Computed bulk modulus and formation energy of crystals of space group Cm

The table lists bulk modulus and formation energy for 14 crystals of space group Cm, calculated at the PET-OMat-S level with UPET. Mean atomic masses derive from the chemical formulas, not from the calculations.

```
crystal	mean atomic mass (u)	bulk modulus (GPa)	formation energy (eV/atom)
GeSnPb3	162.59	30	0.2210
NbW2Si5Ge	74.85	191	-0.3175
AlGa3In2Sb5As	95.79	43	-0.1313
SiGeSn2N4	49.27	111	-0.2202
YScAl3N5	28.48	183	-1.3451
AlInB4P3N3	26.67	154	-0.2296
Al3In3As4P2	65.59	60	-0.3540
Si3Ge8Sn2Pb	79.28	52	0.1075
Si7GeSn2C2	44.22	85	0.3278
Si8Ge5C3	38.99	90	0.2943
Sc3AlGa2N6	32.11	129	-1.2148
Al2In3As2P3	64.12	62	-0.3546
Al5InAs3P3	47.28	71	-0.4859
Mg3Be2CdTe6	80.75	39	-0.5929
```

Mean atomic mass and bulk modulus tend to move in opposite directions across the table. NbW2Si5Ge and Si7GeSn2C2 run against this trend. The mean atomic mass of NbW2Si5Ge is higher (74.85 u against 44.22 u), but its bulk modulus is higher (191 GPa against 85 GPa).